**Computed density of states near the Fermi level and net spin moment per atom of films with (110) faces**

Below are the density of states near the Fermi level and net spin moment per atom of 12 films with (110) faces, all calculated with LDA using SIESTA 5.4.2. Before these calculations, I relaxed the crystal structures with PBE.

```
crystal         crystal structure    film  DOS within 0.2 eV of the Fermi level (states/eV per atom)  net moment per atom (μB)
Ni2AuIr(110)                 Pmmm   6.5 Å                                                       1.75                       0.3
Ni2CuIr(110)                 Pmmm   4.2 Å                                                       1.64                       0.3
FeNi(110)                  P4/nmm   3.5 Å                                                       1.34                       1.8
TiFe2Mo(110)               P4/mmm   8.3 Å                                                       1.22                       0.3
Ta2CoMo(110)              Heusler   6.7 Å                                                       1.05                       0.0
Fe2CoPd(110)               P4/mmm   7.8 Å                                                       0.91                       2.0
FeCoNi2B2(110)               Fmm2   3.6 Å                                                       0.89                       0.7
Fe2CoNi(110)               P4/mmm   4.1 Å                                                       0.88                       2.0
Al2CoNi(110)               P4/mmm   6.1 Å                                                       0.63                       0.0
Al2CoCu(110)               P4/mmm  10.2 Å                                                       0.62                       0.0
Al2CoPt(110)               P4/mmm   6.4 Å                                                       0.54                       0.0
MnNiAs(110)          half-Heusler   6.0 Å                                                       0.50                       1.3
```

- There is no clear trend linking the net spin moment per atom to the density of states near the Fermi level in these results.
- At the top of the density of states near the Fermi level range is Ni2AuIr(110) with 1.75 states/eV per atom, and at the bottom is MnNiAs(110) with 0.50 states/eV per atom.
- Averaged over the 3 crystals that contain aluminium, the density of states near the Fermi level is 0.60 states/eV per atom. For the rest it is 1.13 states/eV per atom.